# Crystals of space group P4/mmm: calculated transverse speed of sound, longitudinal speed of sound and mean nearest-neighbour distance

This table collects the calculated transverse speed of sound, longitudinal speed of sound and mean nearest-neighbour distance of 8 crystals of space group P4/mmm. VASP 6.6.1 serves for all calculations, which use optPBE-vdW.

\begin{tabular}{lrrr}
\hline
crystal & transverse speed of sound (km/s) & longitudinal speed of sound (km/s) & mean nearest-neighbour distance (Å) \\
\hline
InAuPd2 & 1.98 & 3.96 & 2.8767 \\
InCu2Au & 1.54 & 3.53 & 2.7912 \\
TiVN2 & 5.44 & 9.50 & 2.0973 \\
MnGa2 & 3.02 & 5.12 & 2.5194 \\
SrAgO2 & 2.78 & 5.07 & 2.2747 \\
MnIn2 & 2.23 & 3.82 & 2.7793 \\
MnAl2 & 4.36 & 7.18 & 2.5122 \\
InNi2Au & 2.13 & 4.20 & 2.7308 \\
\hline
\end{tabular}

A higher transverse speed of sound mostly goes with a smaller mean nearest-neighbour distance in this set. The trend does not hold for InAuPd2 and InCu2Au. Although the transverse speed of sound of InAuPd2 is higher (1.98 km/s against 1.54 km/s), its mean nearest-neighbour distance is larger (2.8767 Å against 2.7912 Å). The table spans mean nearest-neighbour distance values between 2.0973 Å, for TiVN2, and 2.8767 Å, for InAuPd2. In the series MnAl2 2.5122 Å, MnGa2 2.5194 Å, MnIn2 2.7793 Å, one element moves down its group of the periodic table, and the mean nearest-neighbour distance increases with every step.